**Degrees of spin polarisation near the Fermi level of crystals of three elements: calculated values**

This table gives calculated values of the degrees of spin polarisation near the Fermi level for 7 crystals of three elements. The calculations used PBE and were carried out in PySCF. The column for mean atomic mass is derived from the composition of each crystal rather than from the calculations.

| crystal | degree of spin polarisation (%) | mean atomic mass (u) |
|---|---|---|
| Li2VSe2 (P-4m2) | 100 | 44.55 |
| TaVTe8 (P422) | 5 | 125.27 |
| Gd3AlC (Pm-3m) | 26 | 102.15 |
| Li2VS2 (P-4m2) | 93 | 25.79 |
| LaFeO3 (cubic perovskite) | 51 | 48.55 |
| BaRuO3 (cubic perovskite) | 2 | 57.28 |
| PrLuSn6 (P4/mmm) | 20 | 128.52 |

As a rule, though with some deviations, the crystals whose mean atomic mass is higher are those whose degree of spin polarisation near the Fermi level is lower. PrLuSn6 and BaRuO3 do not follow the tendency. The mean atomic mass is 128.52 u for PrLuSn6 and 57.28 u for BaRuO3, so higher for PrLuSn6, while the degree of spin polarisation near the Fermi level of PrLuSn6 (20 %) is higher than that of BaRuO3 (2 %).

Taken as a group, the 3 crystals that contain vanadium reach a mean degree of spin polarisation near the Fermi level of 66 %. The mean for the rest of the table is 25 %. The values of the degree of spin polarisation near the Fermi level span the interval between 2 %, found for BaRuO3, and 100 %, found for Li2VSe2.